The table below lists the formation energy and volume per atom of 10 crystals of three elements, all calculated with r2SCAN in GPAW.

| crystal | formation energy (eV/atom) | volume per atom (Å³) |
|---|---|---|
| TiGe2O6 (C222) | −2.165 | 17.7 |
| MgSnO2 (R3m) | −1.768 | 15.6 |
| Ni4GeSn (P-6m2) | −0.116 | 12.6 |
| Ca4As2Se (P-6m2) | −1.295 | 37.0 |
| InFeO3 (R3c) | −1.664 | 11.5 |
| TiTaSi4 (C2/m) | −0.402 | 14.6 |
| Li2CdGe (P-6m2) | 0.179 | 18.8 |
| TaNbAl6 (P4/nmm) | −0.432 | 15.7 |
| Al8Cu3Ag (C222) | −0.080 | 15.2 |
| LiAsSe2 (C2/m) | −0.621 | 22.5 |

In this set, no crystal has a formation energy above that of Li2CdGe (0.179 eV/atom), and none has one below that of TiGe2O6 (−2.165 eV/atom). If we sort the crystals by formation energy, the volume per atom goes up and down without a clear pattern. If we separate the 3 crystals that contain oxygen from the rest, the mean formation energy is −1.866 eV/atom for the first group and −0.395 eV/atom for the second.